The table below lists the volume per atom, Debye temperature and Young's modulus of 14 crystals that contain rubidium, all calculated with SevenNet-l3i5+D3(BJ) in SevenNet.

| crystal | structure | volume per atom (Å³) | elastic Debye temperature (K) | Young's modulus (GPa) |
|---|---|---|---|---|
| Rb3W2Cl9 | P6_3/mmc | 26.72 | 138 | 17 |
| RbInH8N4 | P4/n | 11.14 | 260 | 22 |
| CsRbCl2 | P4/mmm | 33.10 | 175 | 26 |
| RbHf2AlSO5 | Pmmm | 16.27 | 447 | 177 |
| Cs3Rb5O4 | Cm | 32.92 | 105 | 10 |
| RbHf2AlS6 | P4/mmm | 24.88 | 306 | 83 |
| RbHf2AlS4O2 | Cmmm | 20.42 | 353 | 112 |
| RbGaH8N4 | P4/n | 10.27 | 290 | 23 |
| RbNaTa2O6 | P4/mmm | 12.86 | 535 | 265 |
| Rb3Cr2Cl9 | P6_3/mmc | 26.64 | 171 | 19 |
| RbHf2AlS5O | Amm2 | 22.59 | 313 | 87 |
| Rb3Mo2Cl9 | P6_3/mmc | 27.24 | 153 | 17 |
| Cs3RbO2 | R-3m | 33.84 | 106 | 12 |
| Rb2TaNbO6 | I4mm | 16.67 | 308 | 78 |

If you compare two crystals from the table, the one with the higher Debye temperature usually also has the higher Young's modulus. The tendency does not hold for RbInH8N4 and CsRbCl2. The Debye temperature of RbInH8N4 is higher, 260 K compared with 175 K, but its Young's modulus, 22 GPa, is lower than that of CsRbCl2, 26 GPa. The 3 crystals that contain caesium have a mean Debye temperature of 129 K, the others one of 298 K. Sorted from the highest Debye temperature to the lowest Debye temperature, the list starts with RbNaTa2O6 at 535 K and ends with Cs3Rb5O4 at 105 K.